The table lists the minimum direct gap and ionisation energy of 17 films with (100) faces. All values were calculated with PBE0@PBE in GPAW. Before these calculations, the structures had been relaxed with PBE.

| crystal | crystal structure | film | minimum direct gap (eV) | ionisation energy (eV) |
|---|---|---|---|---|
| SrZnPF(100) | P4/nmm | 8.1 Å | 2.731 | 4.77 |
| Pb5TeS4(100) | C2/m | 12.4 Å | 1.968 | 5.32 |
| CdSn2O3(100) | C2/m | 4.6 Å | 2.489 | 5.36 |
| SrCaH4(100) | Pmn2_1 | 9.3 Å | 4.821 | 5.36 |
| AlIn2As3(100) | I-4m2 | 4.3 Å | 2.898 | 5.94 |
| MgSiN2(100) | Pna2_1 | 8.0 Å | 4.195 | 6.10 |
| Li2CN2(100) | I4/mmm | 3.7 Å | 5.298 | 6.17 |
| Al2Ga3As5(100) | Imm2 | 4.1 Å | 3.074 | 6.18 |
| Al3Ga2As5(100) | Imm2 | 4.1 Å | 3.157 | 6.26 |
| HfO2(100) | P4_2/nmc | 9.0 Å | 5.661 | 6.62 |
| ZrO2(100) | P4_2/nmc | 7.2 Å | 6.205 | 7.61 |
| BaBrCl(100) | P4/nmm | 12.3 Å | 6.720 | 8.56 |
| AlGaO3(100) | C2/m | 5.9 Å | 5.458 | 8.57 |
| Ga2O3(100) | C2/m | 12.1 Å | 4.407 | 8.79 |
| SiGeO4(100) | Cmmm | 9.2 Å | 4.851 | 9.61 |
| SiO2(100) | rutile | 12.7 Å | 7.275 | 10.35 |
| MgZnF4(100) | Cmmm | 13.4 Å | 7.510 | 11.26 |

When the crystals are compared, a higher ionisation energy is usually matched by a larger minimum direct gap. Against this tendency, the minimum direct gap of Al2Ga3As5(100) (3.074 eV) is smaller than that of SrCaH4(100) (4.821 eV), although Al2Ga3As5(100) has a higher ionisation energy (6.18 eV against 5.36 eV). The same kind of deviation is also seen when Ga2O3(100) is compared with HfO2(100). A higher ionisation energy is computed for Ga2O3(100) (8.79 eV against 6.62 eV). Even so, a smaller minimum direct gap is computed for Ga2O3(100) (4.407 eV) than for HfO2(100) (5.661 eV). Averaged over the 3 crystals that contain arsenic, the minimum direct gap is 3.043 eV. Averaged over the others, it is 4.971 eV.